The table lists the volume per atom and lattice parameter c of 13 crystals of space group R-3m that contain tellurium, calculated with HSE06+D3 in VASP 6.6.1.

| crystal | volume per atom (Å³) | c (Å) |
|---|---|---|
| P2Te2S | 22.545 | 28.21 |
| P2Te2Se | 23.603 | 28.68 |
| As2Te2S | 25.000 | 28.90 |
| As2Te2Se | 25.962 | 29.22 |
| Sc2Te2S | 26.158 | 29.54 |
| Sb2TeSe2 | 28.674 | 29.69 |
| Bi2TeSe2 | 30.926 | 30.06 |
| GaTe | 30.969 | 25.66 |
| Bi2Te2S | 31.448 | 30.31 |
| Sb2Te3 | 32.111 | 30.62 |
| Bi2Te2Se | 32.578 | 30.66 |
| Bi2Te3 | 34.454 | 31.10 |
| La2Te2S | 35.621 | 30.89 |

At the top of the range in volume per atom stood La2Te2S with 35.621 Å³, and at the bottom P2Te2S with 22.545 Å³. A larger volume per atom tended to go with a larger lattice parameter c. One exception was GaTe: its volume per atom was larger than that of As2Te2Se (30.969 Å³ against 25.962 Å³), yet its lattice parameter c was smaller (25.66 Å against 29.22 Å). For the crystals that contain bismuth, 4 in all, the mean volume per atom came to 32.352 Å³. The others averaged 27.849 Å³.